## Computed volume per atom, density of states near the Fermi level, density and formation energy of crystals of space group P4/nmm that contain nitrogen

The table lists volume per atom, density of states near the Fermi level, density and formation energy for 6 crystals of space group P4/nmm that contain nitrogen, all calculated with r2SCAN in the unnamed code.

| crystal | volume per atom (Å³) | DOS within 0.2 eV of the Fermi level (states/eV per atom) | density (g/cm³) | formation energy (eV/atom) |
|---|---|---|---|---|
| HfTiN2 | 10.7 | 0.376 | 9.87 | −1.90 |
| ScHfN2 | 11.5 | 0.219 | 9.11 | −2.10 |
| CaNiBN | 11.7 | 0.134 | 4.40 | −0.98 |
| LaNiBN | 13.0 | 0.434 | 7.11 | −1.04 |
| ZrRuN | 14.1 | 0.621 | 8.12 | −0.02 |
| TiTa2N | 14.1 | 0.553 | 12.45 | −0.88 |

A tendency showed between formation energy and volume per atom: the two mostly rose together. The comparison of HfTiN2 with ScHfN2 ran the other way. With −1.90 eV/atom against −2.10 eV/atom, HfTiN2 had the higher formation energy, yet its volume per atom of 10.7 Å³ was smaller than the 11.5 Å³ of ScHfN2.